# Ionisation energy, band gap and electron affinity of films with (11-20) faces

The table below lists the ionisation energy, band gap and electron affinity of 10 films with (11-20) faces, calculated with HSE06 in the unnamed code. All crystal structures had first been relaxed with PBE, and the calculations were then carried out on those structures.

```
crystal,crystal structure,film,ionisation energy (eV),band gap (eV),electron affinity (eV)
KBrO3(11-20),R3m,18.1 Å,7.32,5.6,1.7
ScInO3(11-20),R3c,10.9 Å,7.51,3.3,4.2
ZnSe(11-20),–,"8 Å, Se at the surface",6.52,3.1,3.4
Al5P3N2(11-20),R3m,3.6 Å,6.08,2.8,3.3
MgSnO3(11-20),R-3,10.7 Å,7.83,2.8,5.1
Cd5Te4Se(11-20),R3m,9.2 Å,5.90,2.1,3.8
Zn3GeO4(11-20),R3m,8.5 Å,6.07,2.0,4.1
Al3GaInAs5(11-20),R3m,8.2 Å,5.61,1.8,3.8
AlInCu2O4(11-20),P-3m1,6.2 Å,5.45,1.7,3.8
BP(11-20),R-3m,9.7 Å,5.81,1.1,4.7
```

In the table, MgSnO3(11-20) has the highest ionisation energy and AlInCu2O4(11-20) the lowest, with values of 7.83 eV and 5.45 eV respectively. On the whole, crystals with a larger band gap also tend to have a higher ionisation energy, although the trend is not without exceptions.

Looking closely, KBrO3(11-20) and MgSnO3(11-20) do not fit the pattern. The band gap is 5.6 eV for KBrO3(11-20) and 2.8 eV for MgSnO3(11-20), while the ionisation energy is 7.32 eV for KBrO3(11-20) and 7.83 eV for MgSnO3(11-20), so the ionisation energy of KBrO3(11-20) is lower. The 3 crystals that contain aluminium have a mean ionisation energy of 5.71 eV, while the remaining ones average 6.71 eV.